# Computed mean nearest-neighbour distance, density and maximum atomic spin moment of crystals of space group F222

Using VASP 6.6.1 with PBE, we calculated the mean nearest-neighbour distance, density and maximum atomic spin moment of 6 crystals of space group F222, and the results are collected in the table.

| crystal | mean nearest-neighbour distance (Å) | density (g/cm³) | max. spin moment of an atom (μB) |
|---|---|---|---|
| TiNbAl4 | 2.750 | 4.11 | 0.321 |
| TiAl4Mo | 2.693 | 4.35 | 0.512 |
| TiTaAl4 | 2.743 | 5.56 | 0.266 |
| TiAl4W | 2.687 | 5.88 | 0.497 |
| VAlCu4O6 | 2.000 | 5.92 | 1.086 |
| VWGe4 | 2.588 | 9.46 | 0.550 |

Among all entries, VWGe4 shows the highest density (9.46 g/cm³) and TiNbAl4 the lowest (4.11 g/cm³). Sorting by density shows a tendency: the higher the density, the smaller the mean nearest-neighbour distance, with some departures. For TiTaAl4 (density 5.56 g/cm³, mean nearest-neighbour distance 2.743 Å) and TiAl4Mo (density 4.35 g/cm³, mean nearest-neighbour distance 2.693 Å), the tendency fails: the higher density belongs to TiTaAl4, yet its mean nearest-neighbour distance is larger.